The table lists the Young's modulus and elastic constant C12 of 10 crystals of three elements, calculated with MACE-MPA-0 in MACE 0.3.16.

```
crystal             Young's modulus (GPa)  C12 (GPa)
ScInSe3 (P6_3/mmc)                   33.8       68.8
CoMoB (P-62m)                       355.3      215.0
ZrGe5Sn4 (R3m)                       24.5       36.6
Si9SnC2 (P3)                         89.0       49.4
ScPdSi (P-62m)                      168.3       68.1
Fe4Co3Rh (P4/mmm)                   255.8       94.0
Zr5C2O3 (R-3m)                      227.7      179.3
TaV6N7 (R-3)                        186.4      169.4
YScN2 (I4_1/amd)                    315.2       96.8
Fe2CoNi (I-4m2)                     112.9      185.6
```

Crystals with a higher Young's modulus mostly have a higher elastic constant C12 as well. Fe4Co3Rh and Fe2CoNi run counter to this tendency. The Young's modulus of Fe4Co3Rh (255.8 GPa) exceeds that of Fe2CoNi (112.9 GPa), whereas the elastic constant C12 of Fe4Co3Rh (94.0 GPa) is lower than that of Fe2CoNi (185.6 GPa). The Young's modulus ranges from 24.5 GPa for ZrGe5Sn4 to 355.3 GPa for CoMoB.